## Mean nearest-neighbour distance and Young's modulus in crystals that contain iridium, calculated values

The table lists the mean nearest-neighbour distance and Young's modulus of 17 crystals that contain iridium, calculated with LDA in SIESTA.

```
crystal               mean nearest-neighbour distance (Å)  Young's modulus (GPa)
CoIr (P4/mmm)                                        2.54                  502.1
HfIr2 (cubic Laves)                                  2.72                  394.5
ScIr3 (Cu3Au type)                                   2.73                  345.4
NbIr (P4/mmm)                                        2.77                  330.7
LiCoIrSi (F-43m)                                     2.41                  307.8
Ir2P (antifluorite)                                  2.39                  295.5
TiMnIrGe (F-43m)                                     2.56                  294.5
IrO2 (rutile)                                        1.94                  291.7
IrRuO4 (Cmmm)                                        1.93                  284.4
AlIr (CsCl type)                                     2.57                  276.3
CuIr (P4/mmm)                                        2.59                  218.2
Co2IrSn3 (Cmmm)                                      2.61                  217.2
VIrSi (half-Heusler)                                 2.45                  216.8
Hf4CoIr3Sb4 (P-43m)                                  2.63                  215.2
Al2Ir (antifluorite)                                 2.52                  120.0
IrSn2 (fluorite)                                     2.73                  101.8
IrSi2 (fluorite)                                     2.45                   70.9
```

CoIr has the highest Young's modulus in the table (502.1 GPa). The lowest belongs to IrSi2 (70.9 GPa). Sorting the table by mean nearest-neighbour distance leaves the Young's modulus without a clear pattern. For CoIr and TiMnIrGe, the mean nearest-neighbour distance is close, at 2.54 Å and 2.56 Å. The Young's modulus, at 502.1 GPa and 294.5 GPa, is not.